### Crystals that contain tin: mean nearest-neighbour distance and formation energy

This report covers 9 crystals that contain tin. Their mean nearest-neighbour distance and formation energy were obtained from MACE-MPA-0+D3(BJ) calculations carried out with MACE. The mean atomic mass is not a calculated property here. It is taken straight from the composition given by the formula.

| crystal | mean nearest-neighbour distance (Å) | formation energy (eV/atom) | mean atomic mass (u) |
|---|---|---|---|
| Hf2SnO6 (C222) | 1.941 | -2.7341 | 63.52 |
| ZnSnAs2 (I-42d) | 2.501 | -0.1505 | 83.48 |
| BaTi2SnO6 (P4/mmm) | 2.146 | -2.8619 | 44.78 |
| Sn3Se4S2 (C2/m) | 2.637 | -0.4599 | 81.79 |
| CdSnO2 (Imma) | 2.205 | -1.1962 | 65.78 |
| Li4Sn2S5O (Cm) | 2.240 | -1.1338 | 36.79 |
| Sr2ZrSnO6 (Pmm2) | 2.200 | -2.9515 | 48.12 |
| MgSn5O6 (Pmm2) | 2.150 | -1.6391 | 59.49 |
| Sn3Se2S4 (Cm) | 2.606 | -0.5014 | 71.37 |

In the mean nearest-neighbour distance column the two ends are Sn3Se4S2 and Hf2SnO6: Sn3Se4S2 has the largest mean nearest-neighbour distance with 2.637 Å, and Hf2SnO6 the smallest mean nearest-neighbour distance with 1.941 Å. There is a tendency in the table: a larger mean nearest-neighbour distance mostly comes with a higher formation energy.

Compare Sr2ZrSnO6 with Hf2SnO6. Although Sr2ZrSnO6 has a larger mean nearest-neighbour distance (2.200 Å versus 1.941 Å), its formation energy is lower (-2.9515 eV/atom versus -2.7341 eV/atom). With nearly equal mean nearest-neighbour distance (2.205 Å and 2.200 Å), CdSnO2 and Sr2ZrSnO6 still end up with quite different values of the formation energy, -1.1962 eV/atom and -2.9515 eV/atom.